# Table of crystals that contain sulfur with their computed minimum direct gap and effective hole mass

What you see in the table are the minimum direct gap and effective hole mass of 7 crystals that contain sulfur, calculated with WC using FLEUR. These calculations use structures that were relaxed with a different method, PBE+D3(BJ). Keep in mind that the mean atomic mass comes from the formula, not from the calculations.

```
crystal  structure  mean atomic mass (u)  minimum direct gap (eV)  hole mass (mₑ)
GaInS2      P6_3mc                 62.17                    0.858            0.28
Sn3Se5S         R3                 87.01                    0.674            0.58
In4Se3S       P3m1                 91.03                    0.405            0.14
ZrHfS4        P2/m                 66.33                    0.831            0.62
GaInSeS        R3m                 73.89                    0.471            0.25
ZrHf3S8      P-3m1                 73.60                    0.829            0.62
Mo2SeS3       P3m1                 61.18                    1.329            0.78
```

The minimum direct gap spans from 0.405 eV for In4Se3S up to 1.329 eV for Mo2SeS3. As a rough pattern, crystals with a higher mean atomic mass tend to have a smaller minimum direct gap, though not every pair follows it. Sn3Se5S and GaInSeS go against the trend. Sn3Se5S has the higher mean atomic mass of the two (87.01 u versus 73.89 u), but its minimum direct gap of 0.674 eV is larger than the 0.471 eV we get for GaInSeS. If we split the table, the 3 crystals that contain indium average 0.578 eV in minimum direct gap, and the others average 0.916 eV. GaInS2 and Mo2SeS3 have nearly the same mean atomic mass, 62.17 u and 61.18 u, but their minimum direct gap differs clearly: 0.858 eV against 1.329 eV.